## Crystals that contain fluorine with their computed band gaps

We calculated the band gaps for 11 crystals that contain fluorine using r2SCAN in VASP 6.6.1, and the results are gathered in the table. Be aware that the structures were not relaxed with the same method. The relaxation was done earlier with PBEsol. The mean atomic mass column is derived from the formula and is not a computed property.

| crystal | structure | mean atomic mass (u) | band gap (eV) |
|---|---|---|---|
| BaCa2F6 | P-3m1 | 37 | 7.301 |
| K2HfF6 | C2/c | 41 | 7.067 |
| SrClF | P4/nmm | 47 | 6.481 |
| BaZn2F6 | P-3m1 | 42 | 4.439 |
| SnF2 | P2_12_12_1 | 52 | 3.557 |
| CdF2 | rutile | 50 | 3.531 |
| SnF2 | rutile | 52 | 2.723 |
| K2AgF3 | P-3m1 | 41 | 2.554 |
| AgBiF4 | Cmmm | 65 | 1.728 |
| Re2N3F3 | C2 | 59 | 0.000 |
| SnBiF | P-6m2 | 116 | 0.000 |

By and large, the band gap and the mean atomic mass move in opposite directions here: where the band gap is larger, the mean atomic mass is usually lower. There are exceptions, SnF2 (P2_12_12_1) among them. Its band gap (3.557 eV) is larger than that of K2AgF3 (2.554 eV), while its mean atomic mass (52 u) is higher than that of K2AgF3 (41 u).